For 8 hafnium-doped crystals that contain oxygen the substitution energy, gap between filled and empty levels and distance to the site's neighbours were computed with r2SCAN, using VASP, and the results are listed below.

| crystal | crystal structure | defect | substitution energy (eV) | gap between filled and empty levels (eV) | mean distance to neighbours (Å) |
|---|---|---|---|---|---|
| ZrO2 | Pca2_1 | Hf-doped, cell of 24 atoms | -0.349 | 4.4 | 2.145 |
| Zr3TiO8 | I-42m | Hf-doped, cell of 48 atoms | -0.299 | 3.8 | 2.185 |
| ZrTiO4 | P2/c | Hf-doped, cell of 24 atoms | -0.268 | 3.5 | 2.199 |
| NbAlO4 | C2/m | Hf-doped, cell of 36 atoms | 0.457 | 0.9 | 2.059 |
| LiTaO3 | R3c | Hf-doped, cell of 40 atoms | 1.641 | 0.0 | 2.130 |
| ZnO | wurtzite | Hf-doped, cell of 36 atoms | -2.201 | 0.0 | 1.967 |
| LiBiO3 | R3c | Hf-doped, cell of 40 atoms | -6.726 | 0.0 | 2.077 |
| Li2TaSbO6 | R3 | Hf-doped, cell of 40 atoms | 1.056 | 0.0 | 2.059 |

If you compare gaps between filled and empty levels and distances to the site's neighbours, the crystals with the larger gaps between filled and empty levels mostly also have the larger distances to the site's neighbours. An example that does not fit is Hf-doped NbAlO4 against Hf-doped LiTaO3: 0.9 eV against 0.0 eV in gap between filled and empty levels, but 2.059 Å against 2.130 Å in distance to the site's neighbours, so the distance to the site's neighbours of Hf-doped NbAlO4 is smaller. The 3 crystals that contain zirconium have a mean distance to the site's neighbours of 2.176 Å, while the rest average 2.058 Å.

The defects are neutral, and their energies are for atoms exchanged with the pure elements.